Computed band gaps for a set of crystals that contain caesium

This table collects the band gaps of 16 crystals that contain caesium. The values come from optB86b-vdW calculations carried out in VASP. The crystal structures were relaxed beforehand with r2SCAN. Mean atomic mass is determined by the formula and was not calculated.

| crystal | structure | band gap (eV) | mean atomic mass (u) |
|---|---|---|---|
| CsSnI2Br | P4/mmm | 0.37 | 117 |
| CsRbPb2Br6 | Pmn2_1 | 2.80 | 111 |
| CsRb2ScF6 | I4/m | 6.05 | 46 |
| Cs2AuPI6 | P4/mmm | 0.00 | 126 |
| CsPbBr3 | Pnma | 2.83 | 116 |
| CsSnI2Br | Pmmm | 1.59 | 117 |
| CsO | Immm | 1.65 | 74 |
| CsPbBr3 | cubic perovskite | 1.68 | 116 |
| Cs2AuPCl6 | P4/mmm | 0.00 | 71 |
| CsPbCl3 | cubic perovskite | 2.09 | 89 |
| Cs2KInI6 | Fm-3m | 1.26 | 118 |
| Cs2AuPBr6 | P4/mmm | 0.00 | 97 |
| CsLuS2 | R-3m | 2.00 | 93 |
| CsPbI3 | cubic perovskite | 1.42 | 144 |
| Cs2KScI6 | Fm-3m | 2.33 | 111 |
| CsKNb2O6 | P4/mmm | 1.39 | 45 |

The series CsPbCl3 2.09 eV, CsPbBr3 (cubic perovskite) 1.68 eV, CsPbI3 1.42 eV shows a steady decline in band gap down the group. No clear relation between band gap and mean atomic mass is apparent in this table.

For the 3 entries that contain gold, the mean band gap comes to 0.00 eV. For the rest it is 2.11 eV. With almost equal band gaps, 1.65 eV for CsO and 1.68 eV for CsPbBr3 (cubic perovskite), the two crystals still differ markedly in mean atomic mass: 74 u against 116 u.